Here we turn to 12 crystals that contain oxygen. Their band gap and effective electron mass, as listed in the table, come from calculations with rSCAN performed in GPAW. Geometries were taken from an earlier relaxation with PBEsol.

| crystal | structure | band gap (eV) | electron mass (mₑ) |
|---|---|---|---|
| HfTiPb2O6 | Fm-3m | 2.8 | 0.84 |
| Cu4SO | P-43m | 1.4 | 0.20 |
| Ag4SO | P-43m | 1.1 | 0.40 |
| MgBe3O4 | Pm | 6.4 | 0.51 |
| ScHf2TaO8 | I-4 | 4.2 | 1.76 |
| TlCuO | Cmcm | 0.5 | 0.15 |
| Sr2GaSbO6 | Fm-3m | 1.8 | 0.22 |
| KPH2SO3 | Cm | 5.3 | 0.45 |
| ZrHfPb2O6 | Fm-3m | 2.9 | 0.28 |
| Mg4Si2GeSnO12 | P1 | 3.5 | 0.50 |
| Si2GeO6 | C2 | 5.4 | 0.52 |
| Lu2O3 | R-3c | 4.6 | 0.41 |

- The largest effective electron mass in the table, 1.76 mₑ, belongs to ScHf2TaO8, whereas TlCuO has the smallest, 0.15 mₑ.
- The table shows a general tendency for the band gap to rise with the effective electron mass, even if individual crystals depart from it.
- A comparison of HfTiPb2O6 with KPH2SO3 runs the other way. With 0.84 mₑ against 0.45 mₑ, the effective electron mass of HfTiPb2O6 is larger, while its band gap, 2.8 eV against 5.3 eV, is smaller.
- A further exception is provided by ScHf2TaO8 and MgBe3O4. Although ScHf2TaO8 has the larger effective electron mass (1.76 mₑ against 0.51 mₑ), its band gap is smaller than that of MgBe3O4 (4.2 eV against 6.4 eV).
- Of the crystals listed, 3 contain hafnium. Their mean effective electron mass is 0.96 mₑ, against 0.37 mₑ for the remainder.